### Crystals of two elements: c-axis product of resistivity and mean free path and basal-plane phonon-limited resistivity at 300 K

We calculated c-axis product of resistivity and mean free path and basal-plane phonon-limited resistivity at 300 K for 20 crystals of two elements. The runs used PBEsol in the unnamed plane-wave code. Results are in the table.

| crystal | c-axis product of resistivity and mean free path (×10⁻¹⁶ Ω m²) | basal-plane phonon-limited resistivity at 300 K (μΩ cm) |
|---|---|---|
| Al4Co (I4/m) | 8.5 | 20.5 |
| LaZn5 (P6/mmm) | 12.6 | 35.7 |
| In3Au2 (P-3m1) | 11.6 | 15.2 |
| RuMo (R-3m) | 6.1 | 13.6 |
| AgPt (WC type) | 12.9 | 4.2 |
| MoC (WC type) | 18.4 | 7.2 |
| BaSi2 (R-3m) | 25.4 | 79.7 |
| ScS (NiAs type) | 9.8 | 30.3 |
| WSi (WC type) | 13.7 | 18.8 |
| CuIr3 (P-6m2) | 6.4 | 12.6 |
| MoSb (WC type) | 13.7 | 21.7 |
| CuPd2 (I4/mmm) | 9.5 | 5.8 |
| PtRu2 (CdI2 type) | 8.3 | 7.9 |
| Ta2Si (CdI2 type) | 19.0 | 23.9 |
| Ta3Mo2 (R-3m) | 10.6 | 8.9 |
| MoP (WC type) | 8.9 | 11.5 |
| SnP (I4mm) | 42.0 | 5.6 |
| Al4Ag (I4/m) | 6.0 | 6.8 |
| BaAu5 (P6/mmm) | 9.4 | 37.1 |
| VSi2 (I4/mmm) | 13.3 | 10.0 |

Knowing the basal-plane phonon-limited resistivity at 300 K of a crystal in this table does not help predict its c-axis product of resistivity and mean free path. The c-axis product of resistivity and mean free path ranges from 6.0 ×10⁻¹⁶ Ω m² for Al4Ag to 42.0 ×10⁻¹⁶ Ω m² for SnP.